### Calculated formation energy and density for crystals that contain barium

The table below holds calculated values of formation energy and density for 9 crystals that contain barium. All of them come from PBE runs in GPAW 26.7.0.

| crystal | structure | formation energy (eV/atom) | density (g/cm³) |
|---|---|---|---|
| BaPd2AsP | P4mm | −0.78 | 6.9 |
| BaZnPdAs2 | C2/m | −0.66 | 6.7 |
| BaRu2P2 | I4/mmm | −0.94 | 6.6 |
| Ba2MnSnO6 | P-3m1 | −2.11 | 5.7 |
| BaSrTi2O6 | P4/mmm | −3.08 | 5.5 |
| BaPbBiSbS6 | Cm | −0.58 | 5.3 |
| Ba2Sn | Pnma | −0.61 | 4.9 |
| BaZrAl4Ge4 | P2/m | −0.22 | 4.7 |
| BaCu | P6_3/mmc | −0.08 | 4.6 |

BaCu has the highest formation energy in the table, −0.08 eV/atom, and BaSrTi2O6 the lowest, −3.08 eV/atom. A higher density tends to go with a lower formation energy. Compare BaPd2AsP with BaSrTi2O6: BaPd2AsP has the higher density (6.9 g/cm³ versus 5.5 g/cm³) but the higher formation energy (−0.78 eV/atom versus −3.08 eV/atom). The tendency fails again for BaZnPdAs2 against Ba2MnSnO6. With 6.7 g/cm³, BaZnPdAs2 has a higher density than Ba2MnSnO6 with 5.7 g/cm³, while its formation energy, −0.66 eV/atom, is higher than the −2.11 eV/atom of Ba2MnSnO6. Calculations of this kind do not show whether all of these crystals can be made, and some of them exist only on paper.